This table reports the ionisation energy, band gap and electron affinity of 13 films that contain arsenic, calculated with PBEsol using VASP.

| crystal | crystal structure | film | ionisation energy (eV) | band gap (eV) | electron affinity (eV) |
|---|---|---|---|---|---|
| AlGa3As3P(010) | Cm | 6.0 Å | 5.19 | 0.2 | 5.00 |
| Ga4Sb2AsN(11-20) | – | 8 Å, N at the surface | 4.64 | 0.3 | 4.36 |
| B5SbAs4(11-20) | R3m | 6.9 Å | 5.12 | 0.3 | 4.82 |
| In5SbAs4(11-20) | R3m | 6.6 Å | 4.86 | 0.3 | 4.54 |
| GaIn2As3(010) | Imm2 | 12.6 Å | 4.78 | 0.5 | 4.28 |
| LiAsSe2(010) | Cc | 13.5 Å | 5.22 | 0.6 | 4.62 |
| KMgAs(11-20) | P6_3mc | 8.9 Å | 2.69 | 0.6 | 2.05 |
| Al2BAsP2(100) | Imm2 | 9.2 Å | 5.55 | 0.8 | 4.73 |
| Al2Ga3As5(11-20) | R3m | 8.0 Å | 5.13 | 0.9 | 4.19 |
| Ga2InAs3(11-20) | P3m1 | 8.2 Å | 4.96 | 1.0 | 3.97 |
| GaAlAs2(11-20) | P3m1 | 10.0 Å | 5.30 | 1.3 | 4.04 |
| Ga3As2P(100) | I-4m2 | 4.0 Å | 5.24 | 1.5 | 3.75 |
| Ga3As2N(11-20) | P3m1 | 3.7 Å | 5.55 | 2.1 | 3.47 |

The smallest electron affinity is found for KMgAs(11-20) (2.05 eV), the largest electron affinity for AlGa3As3P(010) (5.00 eV). Crystals with a larger electron affinity tend to have a smaller band gap. An exception is GaAlAs2(11-20): its electron affinity (4.04 eV) is larger than that of KMgAs(11-20) (2.05 eV), yet its band gap, 1.3 eV, is larger than that of KMgAs(11-20) (0.6 eV). Another exception concerns Al2BAsP2(100) and Ga4Sb2AsN(11-20): Al2BAsP2(100) has the larger electron affinity of the two (4.73 eV versus 4.36 eV), yet its band gap (0.8 eV) is larger than that of Ga4Sb2AsN(11-20) (0.3 eV).